# Survey of crystals of space group Pmmm: maximum atomic spin moment, degree of spin polarisation near the Fermi level and Fermi velocity

Calculations with PW91 in SIESTA give the maximum atomic spin moment, degree of spin polarisation near the Fermi level and Fermi velocity of the 10 crystals of space group Pmmm listed below. All calculations start from structures that had been relaxed with PBEsol.

| crystal | max. spin moment of an atom (μB) | degree of spin polarisation (%) | mean Fermi velocity (×10⁵ m/s) |
|---|---|---|---|
| MnFeCoNi | 1.818 | 37 | 2.577 |
| Co3Ag | 1.702 | 72 | 2.787 |
| Co3Cu | 1.647 | 73 | 2.837 |
| Co3Pd | 1.788 | 73 | 2.985 |
| Fe2CoNi | 2.560 | 60 | 3.129 |
| Fe2CoPt | 2.736 | 66 | 3.136 |
| FeCoNi2 | 2.725 | 62 | 3.213 |
| CoNiPt2 | 1.929 | 56 | 3.265 |
| FeCoNiPd | 2.873 | 62 | 3.496 |
| Fe2NiPt | 2.750 | 49 | 4.361 |

In general, the maximum atomic spin moment is larger where the Fermi velocity is higher, though not in every case. Co3Cu and MnFeCoNi go against the tendency. With 2.837 ×10⁵ m/s against 2.577 ×10⁵ m/s, the Fermi velocity of Co3Cu is higher, while its maximum atomic spin moment, 1.647 μB, is smaller than that of MnFeCoNi, 1.818 μB. Fe2NiPt has the highest Fermi velocity in the table, 4.361 ×10⁵ m/s, and MnFeCoNi has the lowest, at 2.577 ×10⁵ m/s.